## Calculated change in volume per atom and distance to the site's neighbours of point defects in crystals that contain tin

Listed here are 14 point defects in crystals that contain tin with their change in volume per atom and distance to the site's neighbours. I obtained every value from r2SCAN calculations run in VASP.

<table>
<tr><th>crystal</th><th>crystal structure</th><th>defect</th><th>change in volume (%)</th><th>mean distance to neighbours (Å)</th></tr>
<tr><td>Si4GeSn2C5</td><td>Cm</td><td>25% B</td><td>-6.4</td><td>1.79</td></tr>
<tr><td>Si7Sn</td><td>I-42m</td><td>Co-doped, cell of 32 atoms</td><td>-1.0</td><td>2.26</td></tr>
<tr><td>Si5Ge4Sn3</td><td>P3m1</td><td>Ga-doped, cell of 36 atoms</td><td>-0.3</td><td>2.45</td></tr>
<tr><td>Au5Sn</td><td>R32</td><td>Ga-doped, cell of 24 atoms</td><td>0.1</td><td>2.94</td></tr>
<tr><td>Ba2ZrSnO6</td><td>P4/mmm</td><td>In-doped, cell of 40 atoms</td><td>0.6</td><td>2.15</td></tr>
<tr><td>PtSn2</td><td>fluorite</td><td>Pb-doped, cell of 24 atoms</td><td>0.8</td><td>2.90</td></tr>
<tr><td>Si2Sn</td><td>Pm</td><td>Bi-doped, cell of 24 atoms</td><td>0.9</td><td>2.76</td></tr>
<tr><td>MgSnSb2</td><td>R3m</td><td>Bi-doped, cell of 28 atoms</td><td>1.0</td><td>3.04</td></tr>
<tr><td>Si4GeSn</td><td>Cm</td><td>In-doped, cell of 36 atoms</td><td>1.2</td><td>2.63</td></tr>
<tr><td>MgSn2Se2S</td><td>P-3m1</td><td>Cl-doped, cell of 24 atoms</td><td>1.5</td><td>3.02</td></tr>
<tr><td>Si5SnC6</td><td>R3</td><td>5% Sb</td><td>2.1</td><td>2.09</td></tr>
<tr><td>ZnIn2SnAs4</td><td>I-42m</td><td>Te-doped, cell of 32 atoms</td><td>2.4</td><td>2.84</td></tr>
<tr><td>Si4SnC5</td><td>I-4m2</td><td>20% B</td><td>3.5</td><td>2.14</td></tr>
<tr><td>Si5Ge4Sn</td><td>R3m</td><td>25% Sb</td><td>5.5</td><td>2.62</td></tr>
</table>

There is no evident tendency linking distance to the site's neighbours and change in volume per atom among these entries. I find a mean distance to the site's neighbours of 2.01 Å for the 3 crystals that contain carbon and of 2.69 Å for the remainder. Of all entries, Bi-doped MgSnSb2 shows the largest distance to the site's neighbours (3.04 Å) and Si4GeSn2C5 with 25% B the smallest (1.79 Å).